### Longitudinal speed of sound, volume per atom, elastic constant C33 and transverse speed of sound of crystals that contain phosphorus

Calculated longitudinal speed of sound, volume per atom, elastic constant C33 and transverse speed of sound for 15 crystals that contain phosphorus. Method SevenNet-l3i5, program SevenNet.

| crystal | structure | longitudinal speed of sound (km/s) | volume per atom (Å³) | C33 (GPa) | transverse speed of sound (km/s) |
|---|---|---|---|---|---|
| Ti4P2C | P-62m | 7.479 | 13.693 | 250.42 | 4.114 |
| Al5AsP4 | R3m | 7.206 | 21.278 | 153.82 | 3.886 |
| YPO4 | I4_1/amd | 7.139 | 12.327 | 340.42 | 3.726 |
| ZrNiP | P-62m | 5.870 | 14.467 | 256.04 | 2.603 |
| ZrCoP | P-62m | 5.725 | 14.275 | 287.04 | 2.389 |
| TiInP2 | P4/mmm | 5.387 | 18.596 | 166.15 | 2.829 |
| AlGa3In2P6 | P3m1 | 5.260 | 22.586 | 134.36 | 2.989 |
| AlInAsP | P3m1 | 5.067 | 25.111 | 125.99 | 2.806 |
| Sr2NiCuP2 | P-6m2 | 4.886 | 20.524 | 93.13 | 2.675 |
| SrAlP | P4/nmm | 4.861 | 26.636 | 107.17 | 2.603 |
| NaTaP2 | R-3m | 4.304 | 19.210 | 96.77 | 2.216 |
| Al2BiP | R-3m | 4.183 | 21.400 | 106.83 | 2.081 |
| In5As4P | R3m | 3.951 | 29.015 | 88.94 | 2.121 |
| CdPbP2 | P-4m2 | 3.708 | 28.437 | 67.11 | 1.916 |
| LiIn3P2Te2 | P-4m2 | 3.486 | 29.990 | 44.81 | 1.986 |

In most rows a higher elastic constant C33 goes with a higher longitudinal speed of sound. Counterexample: elastic constant C33 of ZrCoP is higher than that of Al5AsP4 (287.04 GPa, 153.82 GPa), yet the longitudinal speed of sound of ZrCoP is lower (5.725 km/s, 7.206 km/s). YPO4 against Ti4P2C is a further case. The elastic constant C33 of YPO4 is higher (340.42 GPa against 250.42 GPa), while its longitudinal speed of sound, at 7.139 km/s, is lower than the 7.479 km/s found for Ti4P2C. YPO4 has the highest elastic constant C33 in the table, 340.42 GPa. LiIn3P2Te2 has the lowest, 44.81 GPa.